**Calculated lattice parameter a and density of crystals of space group P-6m2**

This table gives calculated lattice parameter a and density for 6 crystals of space group P-6m2. The method is PBEsol+D3, and the program is GPAW. The mean atomic mass in the table follows from the formula alone and needs no calculation.

| crystal | mean atomic mass (u) | a (Å) | density (g/cm³) |
|---|---|---|---|
| AlBPN | 21 | 3.161 | 2.32 |
| GaBPN | 31 | 3.223 | 3.54 |
| AlBAsN | 32 | 3.250 | 3.30 |
| GaInS2 | 62 | 3.696 | 4.48 |
| Ga2SeS | 63 | 3.662 | 4.65 |
| Cd2SeS | 84 | 3.860 | 6.71 |

Crystals with a higher mean atomic mass mostly have a higher density as well. The tendency does not hold for AlBAsN and GaBPN. The mean atomic mass of AlBAsN is higher (32 u against 31 u), but its density is lower (3.30 g/cm³ against 3.54 g/cm³). For AlBAsN the mean atomic mass is larger than for GaBPN, but the volume per atom is larger still, 15.95 Å³ against 14.72 Å³. Density being mean atomic mass over volume per atom, AlBAsN ends up the less dense crystal. Averaged over the 3 crystals that contain sulfur, the density is 5.28 g/cm³. For the remaining crystals it is 3.05 g/cm³.